Results for films with (110) faces: surface energy and mean nearest-neighbour distance

The table below lists surface energy and mean nearest-neighbour distance for 18 films with (110) faces, all calculated with SevenNet-0 in SevenNet 0.13.0.

| crystal | crystal structure | film | surface energy (J/m²) | mean nearest-neighbour distance (Å) |
|---|---|---|---|---|
| SnO2(110) | I-42d | 6.2 Å | 0.35 | 2.0201 |
| NiPt3S4(110) | Pmmm | 12.0 Å | 0.43 | 2.2471 |
| CoNiSi2(110) | P4/mmm | 5.9 Å | 0.49 | 2.3269 |
| La2YCu3O6(110) | C2/m | 3.6 Å | 0.63 | 1.8976 |
| TiAu4(110) | I4/m | 9.1 Å | 0.66 | 2.7463 |
| WSiGe(110) | I4mm | 13.8 Å | 0.94 | 2.5627 |
| ZrCoBi(110) | half-Heusler | 8.7 Å | 1.07 | 2.6033 |
| ZnGaNi2(110) | P4/mmm | 6.1 Å | 1.18 | 2.4657 |
| TiRu(110) | CsCl type | 4.4 Å | 1.28 | 2.4858 |
| Ti2CN(110) | P4/mmm | 8.6 Å | 1.60 | 2.0726 |
| NbP(110) | I4_1md | 5.9 Å | 1.70 | 2.4418 |
| Al2NiRu(110) | P4/mmm | 6.3 Å | 1.71 | 2.4783 |
| AlIr(110) | CsCl type | 16.9 Å | 1.73 | 2.5572 |
| Ti4CO(110) | I4_1md | 9.9 Å | 1.83 | 2.0743 |
| YN(110) | rock salt | 8.7 Å | 1.96 | 2.3436 |
| MnFeCo2(110) | P4mm | 5.1 Å | 2.05 | 2.3908 |
| HfN(110) | rock salt | 9.6 Å | 2.14 | 2.1854 |
| CrB(110) | I4_1/amd | 4.1 Å | 3.58 | 1.9100 |

Of all entries, CrB(110) has the highest surface energy, at 3.58 J/m², and SnO2(110) the lowest, at 0.35 J/m². There is no obvious pattern linking the surface energy to the mean nearest-neighbour distance in these results.